Calculated volume per atom and estimated Vickers hardness of crystals of space group R3m that contain antimony

We calculate the volume per atom and estimated Vickers hardness of 11 crystals of space group R3m that contain antimony with SevenNet-l3i5, using SevenNet, and collect the results in the table below. Unlike the other values, the mean atomic mass follows directly from the formula.

| crystal | volume per atom (Å³) | mean atomic mass (u) | estimated Vickers hardness (GPa) |
|---|---|---|---|
| B5SbAs4 | 14.7 | 47.55 | 9.1 |
| GaBSbAs | 20.8 | 69.30 | 4.4 |
| Ga5SbAs3P | 24.2 | 72.61 | 4.4 |
| Al5SbAs3P | 24.2 | 51.24 | 4.5 |
| Al4GaSb3P2 | 25.9 | 60.49 | 3.8 |
| Ga2In2SbAs3 | 28.3 | 89.45 | 3.0 |
| Al3InSb3As | 30.1 | 79.50 | 2.6 |
| In5SbAs3P | 30.4 | 95.16 | 3.1 |
| Ga2In3Sb3As2 | 31.4 | 99.90 | 2.3 |
| GaIn3Sb2As2 | 31.5 | 100.94 | 2.5 |
| AlIn4Sb5 | 35.3 | 109.51 | 2.0 |

As a rule, where the volume per atom is larger, the estimated Vickers hardness is lower. Compare Al5SbAs3P with GaBSbAs: Al5SbAs3P has the larger volume per atom, 24.2 Å³ against 20.8 Å³, while its estimated Vickers hardness of 4.5 GPa is higher than the 4.4 GPa of GaBSbAs.